For 15 crystals that contain aluminium we ran PBEsol calculations in the unnamed plane-wave code. The table shows the resulting c-axis product of resistivity and mean free path, elastic constant C12 and Poisson's ratio.

```
crystal,structure,c-axis product of resistivity and mean free path (×10⁻¹⁶ Ω m²),C12 (GPa),Poisson's ratio
TiAl2Ir,I-4m2,6.76,145,0.321
Sc2AlC2,I4/mmm,10.37,82,0.216
Al2CuAg,P3m1,11.99,86,0.371
Hf2Al3Ir,R-3m,12.48,92,0.245
AlIr2W,P4/mmm,13.96,126,0.254
Al3CoNiRu,P3m1,14.34,127,0.282
Al3NiCuPt,P4mm,14.50,150,0.350
NbAlCuRh,P4mm,16.38,133,0.290
Al2PtMo,P4/mmm,17.74,135,0.347
TiAl2Pt,P4/mmm,18.20,106,0.317
TiAlAg,I4mm,19.21,79,0.282
AlCuIrRu,P4mm,21.20,169,0.311
TiTaAlW,P4mm,21.32,148,0.302
BaMgAl3,I-4m2,30.04,27,0.204
TiAl2Cu,P-6m2,61.90,71,0.242
```

Knowing the c-axis product of resistivity and mean free path of one of these crystals tells you little about its Poisson's ratio. The largest c-axis product of resistivity and mean free path in the table belongs to TiAl2Cu (61.90 ×10⁻¹⁶ Ω m²). The smallest c-axis product of resistivity and mean free path belongs to TiAl2Ir (6.76 ×10⁻¹⁶ Ω m²).